## Calculated maximum gap near the Fermi level, defect formation energy and maximum atomic spin moment of point defects in crystals that contain oxygen

Listed here are 9 point defects in crystals that contain oxygen with their maximum gap near the Fermi level, defect formation energy and maximum atomic spin moment, all calculated with PBEsol using SIESTA.

| crystal | crystal structure | defect | max. gap near the Fermi level (eV) | defect formation energy (eV) | max. spin moment of an atom (μB) |
|---|---|---|---|---|---|
| GaIn3O6 | R3 | F interstitial, cell of 41 atoms | 1.1 | 0.5 | 0.1 |
| YNbO4 | P2/c | H interstitial, cell of 25 atoms | 3.2 | 1.4 | 0.4 |
| Li2BiSbO6 | R3 | Li-on-Bi antisite, cell of 40 atoms | 0.9 | 4.3 | 0.6 |
| Na3SbO3 | I-43m | Sb vacancy, cell of 27 atoms | 2.3 | 7.6 | 0.7 |
| MgZnO2 | R3m | Mg vacancy, cell of 27 atoms | 1.8 | 8.8 | 0.4 |
| Ca6HfO8 | Fm-3m | Ca vacancy, cell of 29 atoms | 4.1 | 9.2 | 0.3 |
| BaZrO3 | cubic perovskite | Ba interstitial, cell of 41 atoms | 2.3 | 9.2 | 0.0 |
| LaGaO3 | Imma | La vacancy, cell of 29 atoms | 3.3 | 13.1 | 0.5 |
| ZrSiO4 | F-43m | Si vacancy, cell of 23 atoms | 2.8 | 14.7 | 0.5 |

The values of maximum atomic spin moment span the interval between the Ba interstitial in BaZrO3, with 0.0 μB, and the Sb vacancy in Na3SbO3, with 0.7 μB. Within this set of crystals, the maximum atomic spin moment cannot be read off from the defect formation energy. Each defect is neutral. Its energy is given for exchange of atoms with the pure elements.